**A table of crystals that contain nickel: degree of spin polarisation near the Fermi level and density of states near the Fermi level**

Here are 8 crystals that contain nickel, each with its degree of spin polarisation near the Fermi level and density of states near the Fermi level as calculated using r2SCAN in VASP.

| crystal | degree of spin polarisation (%) | DOS within 0.2 eV of the Fermi level (states/eV per atom) |
|---|---|---|
| LaNi5 (P6/mmm) | 58 | 0.706 |
| CoNi3Ag4 (R3m) | 56 | 0.667 |
| FeNi2Sb (Heusler) | 43 | 0.620 |
| TmNiAs (half-Heusler) | 95 | 2.829 |
| NiAg9 (P-6m2) | 26 | 0.397 |
| LaNi4Cu (P-6m2) | 55 | 0.755 |
| VNiAs (half-Heusler) | 98 | 0.718 |
| MnNi (P4/mmm) | 37 | 0.488 |

A higher density of states near the Fermi level tends to go with a higher degree of spin polarisation near the Fermi level in this table. The comparison of LaNi4Cu with LaNi5 goes against the trend. With 0.755 states/eV per atom to 0.706 states/eV per atom, LaNi4Cu has the higher density of states near the Fermi level, but with 55 % to 58 %, its degree of spin polarisation near the Fermi level is the lower of the two. A similar density of states near the Fermi level need not mean a similar degree of spin polarisation near the Fermi level. LaNi5 and VNiAs are all but level on density of states near the Fermi level, at 0.706 states/eV per atom and 0.718 states/eV per atom, but their degree of spin polarisation near the Fermi level comes to 58 % and 98 % respectively.